We calculated the elastic constant C12, mean nearest-neighbour distance and density of 10 crystals of space group R-3m with SevenNet-0 in SevenNet, and the table collects the results.

```
crystal     C12 (GPa)  mean nearest-neighbour distance (Å)  density (g/cm³)
InFe2Co4Ge        171                                 2.43              8.9
HfNbB2            158                                 2.36              9.1
Zr2CO             148                                 2.31              6.9
Al4CoAgRu2        145                                 2.49              7.2
Y3AlN4            138                                 2.34              5.5
Co3NiPd4          112                                 2.65             10.2
Al2Tl2SO3          71                                 2.21              5.6
K2Al2SO3           57                                 2.21              2.2
Zn6As3P            54                                 2.51              5.2
K4NaCuSb2          16                                 3.13              2.9
```

The elastic constant C12 and the density tend to rise together: a higher elastic constant C12 usually means a higher density. For Zr2CO and Co3NiPd4, the elastic constant C12 is 148 GPa and 112 GPa, and the density is 6.9 g/cm³ and 10.2 g/cm³. Here the crystal with the higher elastic constant C12 has the lower density, against the tendency. Of all entries, InFe2Co4Ge has the highest elastic constant C12 (171 GPa) and K4NaCuSb2 has the lowest (16 GPa).